# Results for point defects in crystals that contain niobium, defect formation energy and maximum shift of a host atom

Calculated defect formation energy and maximum shift of a host atom are given for 13 point defects in crystals that contain niobium. The calculations were done with PET-OMat-S in UPET.

| crystal | crystal structure | defect | defect formation energy (eV) | max. shift of a host atom (Å) |
|---|---|---|---|---|
| HfTaNbC3 | P3m1 | Hf-on-Nb antisite, cell of 24 atoms | −1.00 | 0.017 |
| TaNbVN3 | P3m1 | Ta-on-V antisite, cell of 24 atoms | −0.26 | 0.042 |
| TaNbN2 | P-3m1 | Ta vacancy, +1.2% biaxial strain in the (0001) plane, cell of 31 atoms | 0.92 | 0.073 |
| Nb4CoP | P4/mcc | Co vacancy, cell of 23 atoms | 2.50 | 0.054 |
| TiNbCo4 | F-43m | Ti vacancy, cell of 23 atoms | 2.82 | 0.254 |
| TiNbB2 | Amm2 | B vacancy (site 2 of 2), cell of 27 atoms | 3.08 | 0.139 |
| KNaNbSbO6 | F-43m | Na vacancy, cell of 39 atoms | 3.47 | 0.057 |
| NbC | rock salt | Nb vacancy, cell of 53 atoms | 3.89 | 0.063 |
| Nb2MoN3 | Cmcm | C interstitial, cell of 37 atoms | 4.43 | 0.675 |
| Zr3NbC2N2 | R-3m | Zr vacancy (next to 3 C and 3 N), cell of 31 atoms | 4.56 | 0.132 |
| NbN | WC type | C interstitial, cell of 37 atoms | 5.01 | 0.844 |
| YNbC2 | R-3m | Y vacancy, cell of 27 atoms | 6.19 | 0.097 |
| LiNbO3 | R-3 | Nb vacancy, cell of 39 atoms | 15.18 | 0.530 |

At the top of the range in maximum shift of a host atom stands the C interstitial in NbN, with 0.844 Å. At the bottom stands the Hf-on-Nb antisite in HfTaNbC3, with 0.017 Å. Crystals with a higher defect formation energy mostly have a larger maximum shift of a host atom as well. This is a tendency, not a strict rule.

Against this tendency, the maximum shift of a host atom of the Nb vacancy in NbC (0.063 Å) is smaller than that of the Ti vacancy in TiNbCo4 (0.254 Å), although the Nb vacancy in NbC has a higher defect formation energy (3.89 eV against 2.82 eV). If only the 3 crystals that contain tantalum are taken, the mean maximum shift of a host atom is 0.044 Å. For the others, the mean is 0.285 Å. The defects carry no charge. Energies are stated for exchange of atoms with the pure elements.